Densities of states near the Fermi level computed for crystals that contain bromine

Calculated quantities: densities of states near the Fermi level. Set: 6 crystals that contain bromine. Method: r2SCAN. Program: Quantum ESPRESSO 7.5. The crystal structures were relaxed beforehand with PBE+D3(BJ). The mean atomic mass follows from the chemical formula and is therefore not an output of the calculations.

```
crystal            DOS within 0.2 eV of the Fermi level (states/eV per atom)  mean atomic mass (u)
HgBr (I4_1/amd)                                                         0.62                140.25
ReMoP2Br2 (P-6m2)                                                       0.56                 83.99
WMoP2Br2 (P-6m2)                                                        0.91                 83.59
Ru2Br5Cl (Amm2)                                                         0.70                 79.64
NbPBr (P3m1)                                                            0.82                 67.93
NbBrN (P3m1)                                                            1.06                 62.27
```

In general, where the mean atomic mass is higher, the density of states near the Fermi level is lower. HgBr and ReMoP2Br2 deviate from this tendency. HgBr has the higher mean atomic mass of the two (140.25 u against 83.99 u), yet its density of states near the Fermi level is higher than that of ReMoP2Br2 (0.62 states/eV per atom against 0.56 states/eV per atom).